# Results for point defects in crystals that contain oxygen: maximum atomic spin moment, gap between filled and empty levels and distance to the site's neighbours

This table collects maximum atomic spin moment, gap between filled and empty levels and distance to the site's neighbours for 8 point defects in crystals that contain oxygen, all obtained from LAK calculations in VASP 6.6.1.

```
crystal    crystal structure                                            defect  max. spin moment of an atom (μB)  gap between filled and empty levels (eV)  mean distance to neighbours (Å)
LuBO3                   R-3c                                            25% Zn                               0.3                                     0.000                           1.8449
WMoO6                   P4/n                         N-doped, cell of 32 atoms                               0.5                                     0.000                           1.7539
Sr3Ti2O7              I4/mmm                                           14.3% N                               0.6                                     0.000                           2.0330
SiO2                  P3_221                                          11.1% Ga                               0.2                                     0.000                           1.8242
Sc2O3                   R-3c                                            25% Sn                               0.3                                     0.155                           2.2691
BaTiO3                  Pmm2  16.7% C, +1.5% biaxial strain in the (100) plane                               0.8                                     0.166                           2.1913
Ta2O5                   Cmmm                                             20% P                               0.4                                     0.182                           2.4488
Li2ZrTeO6                 R3                                            25% Pb                               0.2                                     0.300                           2.4754
```

Most crystals with a larger distance to the site's neighbours also show a larger gap between filled and empty levels. Compare Sc2O3 with 25% Sn and BaTiO3 with 16.7% C. The distance to the site's neighbours is 2.2691 Å for Sc2O3 with 25% Sn and 2.1913 Å for BaTiO3 with 16.7% C, and the gap between filled and empty levels is 0.155 eV for Sc2O3 with 25% Sn and 0.166 eV for BaTiO3 with 16.7% C. The crystal with the larger distance to the site's neighbours thus has the smaller gap between filled and empty levels, against the tendency.